## Table: elastic constant C12 and mean nearest-neighbour distance of crystals of two elements

For 8 crystals of two elements, the elastic constant C12 and mean nearest-neighbour distance were calculated with r2SCAN+D3(BJ) using VASP 6.6.1, and the results are collected in the table below. Note the mean atomic mass column: it comes straight from the formula rather than from the calculations.

```
crystal,structure,C12 (GPa),mean nearest-neighbour distance (Å),mean atomic mass (u)
NbTe2,P6_3/mmc,29.37,2.7963,116.04
WSe2,P6_3/mmc,42.48,2.5304,113.93
TaSe2,CdI2 type,27.44,2.5920,112.96
CuI,wurtzite,41.39,2.5833,95.22
AlSb,wurtzite,39.37,2.6622,74.37
AlSb,Pa-3,33.17,2.6328,74.37
LiI,wurtzite,14.28,2.7477,66.92
Mg2Si,antifluorite,25.50,2.7229,25.56
```

At the top of the range for elastic constant C12 is WSe2, with 42.48 GPa. At the bottom is LiI, with 14.28 GPa. There is a general tendency for the elastic constant C12 to fall as the mean nearest-neighbour distance rises: a larger mean nearest-neighbour distance mostly goes with a lower elastic constant C12. NbTe2 and Mg2Si go against this tendency. The mean nearest-neighbour distance is larger for NbTe2 (2.7963 Å) than for Mg2Si (2.7229 Å), whereas the elastic constant C12 of NbTe2, 29.37 GPa, is higher than that of Mg2Si, 25.50 GPa. Another pair that breaks the pattern is AlSb (wurtzite) and TaSe2. Although AlSb (wurtzite) has the larger mean nearest-neighbour distance, at 2.6622 Å compared with 2.5920 Å, its elastic constant C12 of 39.37 GPa is higher than that of TaSe2, which is 27.44 GPa.